## Films that contain aluminium compared by ionisation energy and minimum direct gap

Below are ionisation energy and minimum direct gap of 7 films that contain aluminium. None of the values is measured. They were computed in VASP 6.6.1 with HSEsol. All crystal structures come from an earlier relaxation with HSE06.

```
crystal          crystal structure    film  ionisation energy (eV)  minimum direct gap (eV)
Al4Sb2AsP(010)                  Cm  10.4 Å                   5.599                    1.396
Al2CuAgTe4(100)              I-42m   6.1 Å                   5.667                    1.441
Al4GaAsP4(010)                  Cm   7.8 Å                   6.117                    2.188
InAlN2(010)                 Pna2_1   6.6 Å                   6.234                    2.403
ZnAlNO(100)                 Pca2_1   8.2 Å                   6.304                    3.141
NbAlO4(010)               P2_12_12   9.9 Å                   7.693                    3.905
CaAl2O4(010)                P2_1/m   9.4 Å                   6.412                    5.418
```

No crystal here exceeds NbAlO4(010) in ionisation energy, at 7.693 eV. None falls below Al4Sb2AsP(010), at 5.599 eV. Sorting by minimum direct gap roughly sorts by ionisation energy too. The crystals with a larger minimum direct gap mostly show a higher ionisation energy. Not every pair fits. For CaAl2O4(010), the minimum direct gap is 5.418 eV, larger than the 3.905 eV of NbAlO4(010). Its ionisation energy of 6.412 eV is lower than the 7.693 eV of NbAlO4(010). The 3 crystals that contain oxygen have a mean ionisation energy of 6.803 eV. The others average 5.904 eV.